**Crystals that contain copper: calculated degree of spin polarisation near the Fermi level and net spin moment per atom**

The table below lists the degree of spin polarisation near the Fermi level and net spin moment per atom of 18 crystals that contain copper, all calculated with r2SCAN in VASP 6.6.1. The crystal structures used here had been relaxed beforehand with another method, PBEsol.

| crystal | structure | degree of spin polarisation (%) | net moment per atom (μB) |
|---|---|---|---|
| Fe5CoCuPt | P4/mmm | 52 | 2.04 |
| FeCo2Cu | P4/mmm | 46 | 1.59 |
| Co4Ni3Cu | P-4m2 | 72 | 1.14 |
| ErCuSn | half-Heusler | 95 | 0.98 |
| CoCu | Amm2 | 51 | 0.88 |
| CoCuPd | P-3m1 | 60 | 0.71 |
| Li2FeCuO4 | I-4m2 | 10 | 0.65 |
| CrCo2CuO4 | C2/m | 4 | 0.56 |
| Al2Co3Cu3 | Amm2 | 54 | 0.54 |
| CoCuAg2 | P2/m | 33 | 0.48 |
| Ni3Cu | Cmmm | 68 | 0.44 |
| AlCoCu | half-Heusler | 66 | 0.42 |
| CoCu2SnSe4 | I-42m | 2 | 0.35 |
| CeCuSn | P6_3mc | 96 | 0.34 |
| NiCu | P4/mmm | 55 | 0.31 |
| CoCu2Sn | P4mm | 31 | 0.26 |
| MgCuO2 | Pmn2_1 | 96 | 0.25 |
| TlCuF4 | R-3m | 77 | 0.08 |

The net spin moment per atom ranges from 0.08 μB for TlCuF4 up to 2.04 μB for Fe5CoCuPt. If we compare the net spin moment per atom with the degree of spin polarisation near the Fermi level, no clear pattern emerges from these crystals.